The table below lists the density of states near the Fermi level, surface energy and work function of 10 films with (100) faces, all calculated with PBEsol in VASP 6.6.1.

```
crystal        crystal structure    film  DOS within 0.2 eV of the Fermi level (states/eV per atom)  surface energy (J/m²)  work function (eV)
Ca3Hg2(100)               P4/mbm  16.7 Å                                                       0.71                   0.74                3.05
SrYCoO4(100)                I4mm   5.5 Å                                                       0.55                   1.35                3.42
LiZrSiAs(100)             P4/nmm   7.3 Å                                                       0.48                   1.83                3.98
GaSb(100)                  I-4m2   8.2 Å                                                       0.39                   0.51                4.56
VNi2(100)                   Immm   3.7 Å                                                       1.53                   2.93                4.60
TiNbSi4(100)                Amm2   7.0 Å                                                       0.50                   2.06                4.61
CoPdSiGe(100)               P2_1  14.1 Å                                                       0.53                   1.06                4.69
PdPtGe2(100)              Pmn2_1   3.7 Å                                                       0.39                   1.03                4.93
PdSe2(100)                  Pa-3   6.3 Å                                                       0.26                   0.32                5.03
CuPd3(100)                I4/mmm   5.7 Å                                                       1.41                   1.91                5.14
```

On the whole, crystals with a higher density of states near the Fermi level also have a higher surface energy, although the pattern is not perfect. One exception concerns Ca3Hg2(100) and LiZrSiAs(100). The density of states near the Fermi level is higher for Ca3Hg2(100) (0.71 states/eV per atom) than for LiZrSiAs(100) (0.48 states/eV per atom), while the surface energy of Ca3Hg2(100), at 0.74 J/m², is lower than that of LiZrSiAs(100), at 1.83 J/m². The density of states near the Fermi level is highest for VNi2(100), at 1.53 states/eV per atom, and lowest for PdSe2(100), at 0.26 states/eV per atom.